Table of distance to the site's neighbours, maximum gap near the Fermi level and change in volume per atom for point defects in crystals that contain nitrogen

The table lists the distance to the site's neighbours, maximum gap near the Fermi level and change in volume per atom of 10 point defects in crystals that contain nitrogen. All values were calculated with PBEsol in VASP.

```
crystal     crystal structure                                             defect  mean distance to neighbours (Å)  max. gap near the Fermi level (eV)  change in volume (%)
YSc2In2N5                R-3m                                            6.67% C                            2.356                                0.41                  0.73
BC2N                     Pmm2                         Al-doped, cell of 32 atoms                            1.789                                1.08                  4.81
Sc2AlN3                  Immm  6.67% Si, −1.5% biaxial strain in the (001) plane                            2.368                                0.23                  2.71
Ga2InN3                  P3m1                         Sn-doped, cell of 36 atoms                            2.054                                0.46                  0.08
Al5GaP3N3                  Cm                          S-doped, cell of 36 atoms                            2.382                                0.29                  4.35
BN                   wurtzite                          O-doped, cell of 36 atoms                            1.664                                4.85                  0.61
YSc2GaN4                 Pmmm                          O-doped, cell of 32 atoms                            2.317                                0.52                 −0.27
Sr2CN2Cl2                C2/m                                              25% S                            1.728                                1.99                  7.43
YSc3Al2N6                  Cm                                            8.33% C                            2.284                                1.60                  1.70
Si2GeSn3N8               Imm2                         Bi-doped, cell of 28 atoms                            2.223                                0.48                  2.64
```

Of all entries, O-doped BN shows the largest maximum gap near the Fermi level (4.85 eV). The smallest maximum gap near the Fermi level belongs to Sc2AlN3 with 6.67% Si (0.23 eV). The maximum gap near the Fermi level tends to fall as the distance to the site's neighbours rises. Some crystals do not follow this. Compare O-doped YSc2GaN4 with Sn-doped Ga2InN3. The distance to the site's neighbours of O-doped YSc2GaN4 is larger, at 2.317 Å versus 2.054 Å. Its maximum gap near the Fermi level, at 0.52 eV versus 0.46 eV, is larger all the same.